## Elastic constant C44, elastic constant C13 and shear modulus across a set of crystals of space group P-3m1

In this section we turn to 16 crystals of space group P-3m1, whose elastic constant C44, elastic constant C13 and shear modulus were calculated with MACE-MPA-0 using MACE and are set out in the table below.

| crystal | C44 (GPa) | C13 (GPa) | shear modulus (GPa) |
|---|---|---|---|
| BaMg2As2 | 37.22 | 32 | 31.6 |
| ScGa3O6 | 97.41 | 110 | 75.5 |
| Cd6SeS5 | 30.67 | 50 | 29.6 |
| YbLuAl2O6 | 80.45 | 119 | 64.3 |
| Ti3Ta3Al2C4 | 127.96 | 108 | 128.6 |
| MnFeTe2 | 38.38 | 29 | 31.1 |
| Ti3Al2Mo | 58.85 | 77 | 63.4 |
| Ta4CN3 | 109.50 | 289 | 99.3 |
| Ca2Li2Mg2O5 | 86.00 | 61 | 75.8 |
| MgCu2SiO4 | 38.01 | 99 | 51.9 |
| LuYAl2O6 | 138.57 | 142 | 84.8 |
| La2YScO6 | 34.76 | 65 | 21.3 |
| Hf2TaC2N | 200.54 | 171 | 194.8 |
| Mg3Te2S | 29.38 | 31 | 27.6 |
| Ba2SrSn3O9 | 84.07 | 80 | 83.1 |
| MnFe2 | 71.43 | 26 | 83.4 |

The elastic constants C13 range from 26 GPa for MnFe2 up to 289 GPa for Ta4CN3. The elastic constant C44 and the elastic constant C13 tend to go together: where the elastic constant C44 is higher, the elastic constant C13 is mostly higher as well. Compare MnFe2 and La2YScO6. Although the elastic constant C44 of MnFe2 is higher (71.43 GPa against 34.76 GPa), its elastic constant C13 (26 GPa) is lower than the 65 GPa of La2YScO6. Another departure occurs between Ca2Li2Mg2O5 and MgCu2SiO4. Here Ca2Li2Mg2O5 combines the higher elastic constant C44, 86.00 GPa as against 38.01 GPa, with an elastic constant C13 of 61 GPa that is lower than that of MgCu2SiO4 (99 GPa). A mean elastic constant C13 of 189 GPa is found for the 3 crystals that contain carbon, and of 71 GPa for the rest.